The shear modulus and formation energy of crystals of two elements, as calculated

For 11 crystals of two elements, I calculated the shear modulus and formation energy with PBE in VASP, and the results are in the table below.

```
crystal,structure,shear modulus (GPa),formation energy (eV/atom)
YTe,WC type,34.84,-1.30
RbI,CsCl type,5.57,-1.56
ZrZn2,cubic Laves,53.73,-0.28
ZrO2,P4_2/mnm,92.71,-3.42
YN,rock salt,120.91,-1.73
Al5W,P6_322,100.88,-0.16
NiSi,Pmmn,64.50,-0.46
MgF2,fluorite,33.49,-3.39
TaP,WC type,125.11,-0.94
ZnAg3,Cmmm,27.13,-0.02
CuO,rock salt,34.42,-0.43
```

The shear modulus and the formation energy don't seem to be related in any clear way here.